Using PBEsol in GPAW, we calculated the mean nearest-neighbour distance, Poisson's ratio, lattice parameter c and elastic constant C33 of 6 crystals of space group P-62m, and the results are listed below.

```
crystal	mean nearest-neighbour distance (Å)	Poisson's ratio	c (Å)	C33 (GPa)
Zr3Ti3SiGe2	2.662	0.2517	3.7036	195
Ta2NbP3	2.522	0.2429	3.3217	439
Ti3Nb3SiGe2	2.580	0.2841	3.5646	254
NaSrSb	3.227	0.2055	4.8247	68
Ti3Ta3SiGe2	2.576	0.2873	3.5631	262
TiWGe	2.587	0.3380	3.2681	268
```

There is a general tendency for the lattice parameter c to be smaller in crystals whose Poisson's ratio is higher. Exceptions exist. Take Ti3Nb3SiGe2: its Poisson's ratio, 0.2841, is higher than that of Ta2NbP3, 0.2429. Yet its lattice parameter c, 3.5646 Å, is larger than that of Ta2NbP3, 3.3217 Å. Of all entries, TiWGe has the highest Poisson's ratio at 0.3380, and NaSrSb has the lowest Poisson's ratio at 0.2055.